Point defects in crystals that contain silicon: maximum atomic spin moment, distance to the site's neighbours and change in volume per atom

Each row of the table is one of 6 point defects in crystals that contain silicon, and the columns give the maximum atomic spin moment, distance to the site's neighbours and change in volume per atom. These numbers were not measured but calculated, with r2SCAN in GPAW 26.7.0.

```
crystal   crystal structure                      defect  max. spin moment of an atom (μB)  mean distance to neighbours (Å)  change in volume (%)
SiGe2                  C2/m                    12.5% Mn                              3.56                           2.4404                  0.79
Si7Ge                 P-4m2  Co-doped, cell of 32 atoms                              0.94                           2.2532                 −1.00
SiS2                  I-42d                      25% As                              0.31                           2.3593                  2.57
Si5GeN8                  Pm                     6.25% C                              0.26                           1.8395                  1.35
Si3Ge3N8                 C2  Sb-doped, cell of 28 atoms                              0.17                           2.0729                  3.39
HfSiC2                  R3m   B-doped, cell of 28 atoms                              0.10                           1.8359                 −1.97
```

In this table, a larger distance to the site's neighbours mostly comes with a larger maximum atomic spin moment. We should read this as a tendency, since not every pair of crystals follows it. SiS2 with 25% As does not follow this pattern. Its distance to the site's neighbours of 2.3593 Å is larger than the 2.2532 Å of Co-doped Si7Ge, yet its maximum atomic spin moment, 0.31 μB, is smaller than that of Co-doped Si7Ge (0.94 μB). Among these crystals, the maximum atomic spin moment is largest for SiGe2 with 12.5% Mn, where it reaches 3.56 μB. It is smallest for B-doped HfSiC2, at 0.10 μB.